### Surface energy, work function and density of states near the Fermi level of films that contain titanium

The table below lists surface energy, work function and density of states near the Fermi level for 11 films that contain titanium. These are calculated values, obtained with PBE using SIESTA.

| crystal | crystal structure | film | surface energy (J/m²) | work function (eV) | DOS within 0.2 eV of the Fermi level (states/eV per atom) |
|---|---|---|---|---|---|
| Ti2CoNiSi2(100) | Pmn2_1 | 3.7 Å | 2.389 | 4.3 | 0.869 |
| TiAg(100) | P4/nmm | 7.3 Å | 1.738 | 3.2 | 0.961 |
| Ti2ZnSn(110) | Pmmm | 4.7 Å | 1.326 | 4.2 | 1.339 |
| Ti3MoN2(010) | Imm2 | 4.2 Å | 1.914 | 2.8 | 0.943 |
| TiTaAl3Ag(010) | Amm2 | 8.0 Å | 1.767 | 3.8 | 0.563 |
| TiAl2(100) | Cmmm | 5.9 Å | 1.809 | 3.9 | 0.686 |
| TiSiGe(100) | Fdd2 | 6.2 Å | 1.819 | 3.8 | 0.780 |
| TiBeB(11-20) | P-6m2 | 6.6 Å | 3.520 | 4.0 | 0.747 |
| TiSi(010) | Pnma | 7.3 Å | 1.983 | 3.7 | 0.674 |
| Ti2AlAs(100) | Imm2 | 3.4 Å | 1.464 | 3.7 | 1.099 |
| TiGa6W(010) | C2/m | 3.8 Å | 1.370 | 3.8 | 0.699 |

Ti2CoNiSi2(100) has the largest work function, at 4.3 eV, while Ti3MoN2(010) has the smallest, at 2.8 eV. The work function does not say much about the surface energy here. The two do not follow any clear pattern.